### Net spin moments per atom of crystals that contain oxygen: calculated values

This exercise uses calculated data for 20 crystals that contain oxygen. The table gives net spin moments per atom, obtained with PBEsol in SIESTA. The crystal structures were relaxed beforehand with r2SCAN. Note on the mass column: it comes from the formula alone, not from the calculations.

| crystal | mean atomic mass (u) | net moment per atom (μB) |
|---|---|---|
| TiBO3 (R-3c) | 21.3 | 0.20 |
| VSiO4 (I4_1md) | 23.8 | 0.17 |
| NaV2O5 (Pmmn) | 25.6 | 0.11 |
| VO2 (Pbcn) | 27.6 | 0.33 |
| Cu2SiO4 (I-42m) | 31.3 | 0.00 |
| Fe2CoO4 (spinel) | 33.5 | 1.57 |
| MnGeO3 (R3c) | 35.1 | 1.00 |
| Cu2As2O7 (C2/m) | 35.4 | 0.00 |
| Cu5As2O10 (P-1) | 36.9 | 0.00 |
| FeHSeO (Pm) | 38.0 | 0.06 |
| ZnGa2In2CuO8 (Pm) | 44.7 | 0.00 |
| Sr3Mn2O5 (Immm) | 45.3 | 0.69 |
| SrLaFe2O5 (P4/mmm) | 46.5 | 0.85 |
| LaCrO3 (Pnma) | 47.8 | 0.60 |
| HfVO4 (P-42_1m) | 48.9 | 0.17 |
| SrMn2BiO6 (I4mm) | 50.2 | 0.70 |
| TiRu2BiO6 (R3) | 55.5 | 0.10 |
| BaLa2FeO6 (R-3) | 56.7 | 0.20 |
| BiFeO3 (R3c) | 62.6 | 0.00 |
| TiRuPb2O6 (I4/m) | 65.9 | 0.20 |

Some crystals here contain manganese, namely 3 of them. Their net spin moment per atom averages 0.80 μB. The rest average 0.27 μB. Does the mean atomic mass follow the net spin moment per atom? For these crystals, no clear pattern emerges. We should keep one limit in mind. The calculations say nothing about whether each crystal can be made. Some are purely theoretical.